Below you'll find ionisation energy, electron affinity and minimum direct gap for 10 sheets that contain sulfur. These are calculated values. I used GPAW with LDA. The structures were relaxed first, with PBE+D3(BJ). These calculations used them as they were.

| crystal | form | ionisation energy (eV) | electron affinity (eV) | minimum direct gap (eV) |
|---|---|---|---|---|
| SnS2 | parallel, S over S | 6.8 | 5.5 | 1.633 |
| SiS2 | 2 layers | 6.6 | 3.6 | 3.157 |
| Zr3HfS8 | 2 layers | 6.5 | 5.6 | 0.889 |
| ZrS2 | 2 layers | 6.5 | 5.7 | 1.407 |
| Hf3TiS8 | single layer | 6.3 | 5.8 | 0.561 |
| Bi2S3 | parallel, S over a deeper S | 6.2 | 5.6 | 0.592 |
| HfTiS4 | single layer | 6.2 | 5.9 | 0.248 |
| Bi4Se5S | 2 layers | 5.8 | 5.4 | 0.450 |
| P2S3 | single layer | 5.8 | 3.7 | 2.126 |
| SbAsTe2S | single layer | 5.1 | 4.3 | 0.909 |

If you sort by electron affinity, the minimum direct gap mostly drops as you go. A larger electron affinity tends to mean a smaller minimum direct gap. Bi4Se5S and ZrS2 are a counterexample. With 5.7 eV against 5.4 eV, ZrS2 has the larger electron affinity. But its minimum direct gap is larger: 1.407 eV, against 0.450 eV for Bi4Se5S. HfTiS4 has the smallest minimum direct gap here, 0.248 eV. At the other end is SiS2, with 3.157 eV. I split the table. The 3 crystals that contain hafnium average 0.566 eV in minimum direct gap. The remaining ones average 1.468 eV.